# Computed band gap and effective hole mass for crystals that contain sulfur

Using PBEsol in GPAW, we calculated the band gap and effective hole mass of 11 crystals that contain sulfur, and the results are collected in the table below. The mean atomic mass is given by the formula of each crystal, not by the calculations.

```json
[
  {"crystal": "Li6HS2Br", "structure": "C2", "band gap (eV)": 3.05, "mean atomic mass (u)": 19, "hole mass (mₑ)": 1.33},
  {"crystal": "Ba2Hf7S16", "structure": "R-3", "band gap (eV)": 1.44, "mean atomic mass (u)": 81, "hole mass (mₑ)": 1.21},
  {"crystal": "GaInHgS4", "structure": "I-4", "band gap (eV)": 1.34, "mean atomic mass (u)": 73, "hole mass (mₑ)": 0.36},
  {"crystal": "Sc2CuAgS4", "structure": "I-4", "band gap (eV)": 1.29, "mean atomic mass (u)": 49, "hole mass (mₑ)": 1.28},
  {"crystal": "Mg2Zn2TeS3", "structure": "Amm2", "band gap (eV)": 0.95, "mean atomic mass (u)": 50, "hole mass (mₑ)": 0.40},
  {"crystal": "GaCuS2", "structure": "P6_3/mmc", "band gap (eV)": 0.95, "mean atomic mass (u)": 49, "hole mass (mₑ)": 0.60},
  {"crystal": "BiS2", "structure": "C2/m", "band gap (eV)": 0.89, "mean atomic mass (u)": 91, "hole mass (mₑ)": 0.29},
  {"crystal": "MgSc4ZnS8", "structure": "F-43m", "band gap (eV)": 0.87, "mean atomic mass (u)": 38, "hole mass (mₑ)": 0.48},
  {"crystal": "MgHgS2", "structure": "P3m1", "band gap (eV)": 0.80, "mean atomic mass (u)": 72, "hole mass (mₑ)": 0.32},
  {"crystal": "Au3SbS3", "structure": "R3c", "band gap (eV)": 0.76, "mean atomic mass (u)": 116, "hole mass (mₑ)": 0.42},
  {"crystal": "Mg3Cd5Hg2Se8S2", "structure": "Pm", "band gap (eV)": 0.40, "mean atomic mass (u)": 87, "hole mass (mₑ)": 0.19}
]
```

Li6HS2Br has the largest band gap in the table, 3.05 eV, and Mg3Cd5Hg2Se8S2 the smallest band gap, 0.40 eV. Where the effective hole mass is larger, the band gap is usually larger as well. The trend is not without exceptions. The effective hole mass of MgSc4ZnS8 is larger than that of GaInHgS4, 0.48 mₑ compared with 0.36 mₑ, but the band gap of MgSc4ZnS8 is smaller: 0.87 eV against 1.34 eV. Au3SbS3 and BiS2 break the pattern too: Au3SbS3 has the larger effective hole mass (0.42 mₑ against 0.29 mₑ), yet its band gap, at 0.76 eV, is smaller than that of BiS2 (0.89 eV).